For 17 sheets that contain tin the table gives ionisation energy and band gap. The numbers were calculated with LDA, run in VASP 6.6.1.

| crystal | form | ionisation energy (eV) | band gap (eV) |
|---|---|---|---|
| SnO2 | single layer | 8.67 | 2.816 |
| ZrSnO4 | single layer | 8.27 | 2.679 |
| ZrTiSn2S8 | single layer | 6.71 | 0.767 |
| SnS2 | 4 layers | 6.70 | 1.268 |
| Zr2PtSnS8 | single layer | 6.44 | 0.850 |
| PtSnS4 | 2 layers | 6.12 | 1.102 |
| SnSe2 | 2 layers | 6.09 | 0.577 |
| ZrSn2Se6 | single layer | 5.95 | 0.157 |
| PtSnSe4 | single layer | 5.59 | 0.733 |
| PtSnSe2S2 | single layer | 5.58 | 0.661 |
| SnBi2Te4 | single layer | 5.23 | 0.676 |
| PtSnTeSeS2 | single layer | 5.11 | 0.264 |
| Sn8TeSe4S3 | single layer | 4.29 | 0.634 |
| Sn8Te3Se4S | single layer | 4.15 | 0.456 |
| Sn4TeSe2S | single layer | 4.13 | 0.377 |
| Sn2TeSe | single layer | 4.09 | 0.356 |
| SnTe | single layer | 4.09 | 0.482 |

The largest band gap belongs to SnO2, at 2.816 eV, and the smallest band gap to ZrSn2Se6, at 0.157 eV. On the whole, the crystals with a higher ionisation energy are also the ones with a larger band gap. ZrSn2Se6 breaks this: its ionisation energy is higher than that of Sn8TeSe4S3, 5.95 eV against 4.29 eV, yet its band gap is smaller, 0.157 eV against 0.634 eV. PtSnTeSeS2 and SnTe likewise go against the tendency. Although PtSnTeSeS2 has a higher ionisation energy than SnTe (5.11 eV and 4.09 eV), the band gap of PtSnTeSeS2 is smaller (0.264 eV and 0.482 eV).